**Table: work function, density of states near the Fermi level and surface energy of films that contain tungsten**

This table gives calculated values of the work function, density of states near the Fermi level and surface energy for 9 films that contain tungsten. All calculations were carried out with LDA in GPAW.

| crystal | crystal structure | film | work function (eV) | DOS within 0.2 eV of the Fermi level (states/eV per atom) | surface energy (J/m²) |
|---|---|---|---|---|---|
| Nb2W3Mo2(001) | C2/m | 14.0 Å | 4.3 | 0.7 | 3.95 |
| NbW(100) | Cmmm | 6.4 Å | 4.2 | 1.8 | 3.88 |
| TiWCN(11-20) | P3m1 | 4.3 Å | 4.3 | 0.7 | 3.57 |
| WMo2(10-10) | CdI2 type | 15.3 Å | 4.4 | 0.6 | 3.44 |
| TiTaWMo(010) | Cmm2 | 6.8 Å | 5.0 | 1.2 | 2.88 |
| Al5W(10-10) | P6_322 | 4.2 Å | 4.7 | 0.7 | 2.17 |
| WO2(100) | rutile | 9.9 Å | 6.2 | 0.4 | 2.13 |
| WP2(010) | Cmc2_1 | 22.2 Å | 5.1 | 0.3 | 1.84 |
| WAs(110) | I4_1md | 4.7 Å | 4.9 | 0.6 | 1.40 |

If the crystals are compared in pairs, the one with the larger work function usually has the lower surface energy. Compare WO2(100) with WAs(110): WO2(100) has the larger work function (6.2 eV against 4.9 eV) but the higher surface energy (2.13 J/m² against 1.40 J/m²). At the top of the range for work function is WO2(100), with 6.2 eV. At the bottom is NbW(100), with 4.2 eV.